Bulk modulus, maximum zone-centre phonon frequency without LO shift and Young's modulus of crystals that contain oxygen

The table lists the bulk modulus, maximum zone-centre phonon frequency without LO shift and Young's modulus of 9 crystals that contain oxygen, calculated with MACE-MPA-0 in MACE.

<table>
<tr><th>crystal</th><th>bulk modulus (GPa)</th><th>max. phonon at Γ, no LO shift (cm⁻¹)</th><th>Young's modulus (GPa)</th></tr>
<tr><td>ScTi3O4 (Cmmm)</td><td>214.36</td><td>410.32</td><td>180</td></tr>
<tr><td>MgZnCu2O4 (Pm)</td><td>123.32</td><td>526.17</td><td>74</td></tr>
<tr><td>BaAu2SnO4 (P-3m1)</td><td>53.16</td><td>599.18</td><td>46</td></tr>
<tr><td>MnPbO4 (Cmmm)</td><td>126.86</td><td>608.58</td><td>151</td></tr>
<tr><td>Ca2Cr2O5 (P4/mmm)</td><td>129.84</td><td>679.59</td><td>130</td></tr>
<tr><td>Sc2ZrPbO6 (P2_1/c)</td><td>82.94</td><td>715.97</td><td>95</td></tr>
<tr><td>Zr6NbGeO16 (C2)</td><td>199.15</td><td>746.20</td><td>95</td></tr>
<tr><td>YSbO4 (I4_1/amd)</td><td>116.96</td><td>768.05</td><td>123</td></tr>
<tr><td>TiCO4 (I4_1/amd)</td><td>186.59</td><td>958.66</td><td>268</td></tr>
</table>

No clear link between Young's modulus and maximum zone-centre phonon frequency without LO shift appears in these data. Of all entries, TiCO4 has the highest maximum zone-centre phonon frequency without LO shift, at 958.66 cm⁻¹, and ScTi3O4 the lowest, at 410.32 cm⁻¹.